### Lattice parameter a and density calculated for crystals of space group P-43m that contain germanium

In this example, 11 crystals of space group P-43m that contain germanium are compared. Their lattice parameter a and density were calculated with LDA, using VASP. The mean atomic mass is not calculated in the same way as the other columns. It is obtained from the formula alone.

```
crystal    a (Å)  mean atomic mass (u)  density (g/cm³)
SiGe4Sn3  5.9155                    84              5.4
Sr4GeBr4  7.0007                    83              3.6
TaSi3Ge4  5.6033                    69              5.2
SiGe7     5.6223                    67              5.0
Si3Ge4Sn  5.6384                    62              4.6
Ca4GeBr4  6.6668                    61              3.1
Si3Ge5    5.5579                    56              4.3
Mg4GeBr4  6.3259                    54              3.2
TiSi3Ge4  5.5835                    53              4.0
Si4Ge3C   5.2214                    43              4.0
Si4GeC3   4.6379                    28              3.7
```

A larger lattice parameter a mostly goes with a higher mean atomic mass in this table, but not in every case. The trend does not hold everywhere. Compared with TaSi3Ge4, Mg4GeBr4 has a larger lattice parameter a (6.3259 Å against 5.6033 Å), but its mean atomic mass is lower (54 u against 69 u). The series Mg4GeBr4 6.3259 Å, Ca4GeBr4 6.6668 Å, Sr4GeBr4 7.0007 Å shows what happens when one element is moved down its group of the periodic table: the lattice parameter a increases at every step.